This table lists the elastic constant C11 and Young's modulus of 18 crystals that contain antimony. We calculate all values with PBEsol in GPAW.

| crystal | structure | C11 (GPa) | Young's modulus (GPa) |
|---|---|---|---|
| Ca3SbN | Pm-3m | 135 | 124.1 |
| Al2GaSb3 | P3m1 | 99 | 75.6 |
| LiSb | P4/mmm | 130 | 42.0 |
| CaCd2Sb2 | P-3m1 | 85 | 51.7 |
| LiPd2Sb | Heusler | 139 | 89.8 |
| Na3Sb | Fm-3m | 26 | 29.8 |
| AlIn3Sb4 | P3m1 | 76 | 55.4 |
| In3SbP2 | P3m1 | 95 | 67.0 |
| B2SbAs | P3m1 | 271 | 242.5 |
| BiSb | R3m | 89 | 55.9 |
| ScAlSb2 | P4/mmm | 107 | 66.1 |
| Ga3SbS4 | I4/mmm | 127 | 67.1 |
| Ba2SbF | P4/mmm | 73 | 56.6 |
| K2Be2SbAs | P-6m2 | 109 | 66.0 |
| K4BeSb2 | R-3m | 26 | 14.8 |
| NaSbO3 | P4/mbm | 239 | 252.3 |
| LiSbS2 | P-3m1 | 100 | 66.1 |
| GaIn2SbAs2 | I-4m2 | 94 | 68.0 |

NaSbO3 has the highest Young's modulus in the table, at 252.3 GPa, and K4BeSb2 has the lowest, at 14.8 GPa. In most cases, a crystal whose elastic constant C11 is higher also has a higher Young's modulus. LiSb and GaIn2SbAs2 run against this tendency: LiSb has the higher elastic constant C11 (130 GPa against 94 GPa), yet its Young's modulus is lower (42.0 GPa against 68.0 GPa).